### Table of density of states near the Fermi level, surface energy and mean nearest-neighbour distance: films with (010) faces

The table below gives the density of states near the Fermi level, surface energy and mean nearest-neighbour distance of 11 films with (010) faces. All values were calculated with PBEsol in VASP 6.6.1.

| crystal | crystal structure | film | DOS within 0.2 eV of the Fermi level (states/eV per atom) | surface energy (J/m²) | mean nearest-neighbour distance (Å) |
|---|---|---|---|---|---|
| NiPt5Si3(010) | Amm2 | 16.9 Å | 0.244 | 1.75 | 2.385 |
| Al2SbAs(010) | Cm | 5.3 Å | 0.259 | 0.36 | 2.678 |
| AlCuAg(010) | Imm2 | 6.3 Å | 0.296 | 1.50 | 2.549 |
| CuAuSn2(010) | Imm2 | 15.8 Å | 0.450 | 1.18 | 2.631 |
| Hf4CN3(010) | C2/m | 8.0 Å | 0.473 | 3.30 | 2.163 |
| TiIrO4(010) | Cmmm | 9.7 Å | 0.519 | 1.01 | 1.930 |
| NiCu2Sn(010) | P2_1/m | 6.4 Å | 0.523 | 1.25 | 2.551 |
| FeSb2(010) | Pnnm | 16.1 Å | 0.699 | 1.23 | 2.525 |
| NbPt2(010) | Immm | 4.0 Å | 0.741 | 2.89 | 2.658 |
| ZrNi(010) | Cmcm | 9.9 Å | 0.901 | 1.74 | 2.603 |
| Ce2ZnCu3(010) | Cm | 4.4 Å | 2.436 | 1.40 | 2.472 |

Of the crystals in the table, Ce2ZnCu3(010) has the highest density of states near the Fermi level (2.436 states/eV per atom) and NiPt5Si3(010) the lowest (0.244 states/eV per atom). For this set of crystals, the density of states near the Fermi level and the surface energy appear to vary independently of each other.